We calculated the density and volume per atom of 8 crystals of three elements with PBE, using VASP 6.6.1, and list them in the following table. The mean atomic mass was obtained from the formula of each crystal, not calculated.

```
crystal	structure	mean atomic mass (u)	density (g/cm³)	volume per atom (Å³)
Mg2Si3N3	P-3m1	21.86	2.7	13.27
V2AlC	P6_3/mmc	35.22	4.9	12.00
Be3Te2S	P-6m2	52.38	3.9	22.27
AgPdCl3	P6_3/mmc	64.13	4.5	23.51
ScTiSe4	P4/mmm	68.12	5.0	22.40
In2GeS2	I4/mmm	73.28	5.1	24.01
Ge2Sb2S	P-3m1	84.17	5.9	23.69
Si2Bi2S	P-6m2	101.24	5.0	33.34
```

Of all entries, Si2Bi2S has the largest volume per atom, at 33.34 Å³, and V2AlC the smallest volume per atom, at 12.00 Å³. Crystals with a higher mean atomic mass tend to have a larger volume per atom as well. Exceptions exist. One is V2AlC, whose mean atomic mass of 35.22 u is higher than the 21.86 u of Mg2Si3N3, while its volume per atom of 12.00 Å³ is smaller than the 13.27 Å³ of Mg2Si3N3. Averaged over the 4 crystals that contain sulfur, the volume per atom is 25.83 Å³, against 17.80 Å³ for the rest.